The table lists the gap between filled and empty levels and defect formation energy of 12 point defects in crystals that contain tellurium, calculated with r2SCAN in VASP.

| crystal | crystal structure | defect | gap between filled and empty levels (eV) | defect formation energy (eV) |
|---|---|---|---|---|
| Ge2Sn4Te3Se3 | Pm | Ge vacancy (next to 1 Se and 5 Te), cell of 23 atoms | 0.000 | 0.163 |
| Zn3Hg3Te2Se3S | P31m | Hg-on-Zn antisite, cell of 36 atoms | 0.305 | 1.069 |
| SrTe | rock salt | Te vacancy, cell of 31 atoms | 0.358 | 4.670 |
| In2CuAgTe2Se2 | C2 | Te vacancy, cell of 31 atoms | 0.174 | 2.059 |
| In4Te5S | Cm | Te vacancy (site 3 of 3), cell of 29 atoms | 1.153 | 1.032 |
| Ga2Te5 | I4/m | H interstitial, cell of 29 atoms | 0.000 | 1.310 |
| Bi2Sb4Te9 | – | Sb-on-Te antisite (site 3 of 9), sheet, cell of 30 atoms | 0.000 | 1.160 |
| Be2Hg5Te7 | R3m | Te vacancy (site 1 of 7), cell of 41 atoms | 0.192 | 1.254 |
| MgZn5Te3S3 | P3m1 | Zn-on-Te antisite (site 1 of 3), cell of 36 atoms | 0.186 | 3.611 |
| Mg2Cd3Te5 | R3m | Te vacancy (site 3 of 5), cell of 29 atoms | 1.251 | 4.161 |
| Zn2Cd3Te3S2 | R3m | S-on-Te antisite (next to 4 Cd), cell of 30 atoms | 0.609 | -0.839 |
| CdTe | wurtzite | Te interstitial, cell of 37 atoms | 0.821 | 2.877 |

A clear trend of the gap between filled and empty levels with the defect formation energy is not found for these crystals. The 3 crystals that contain cadmium have a mean gap between filled and empty levels of 0.894 eV. For the others, the mean is 0.263 eV.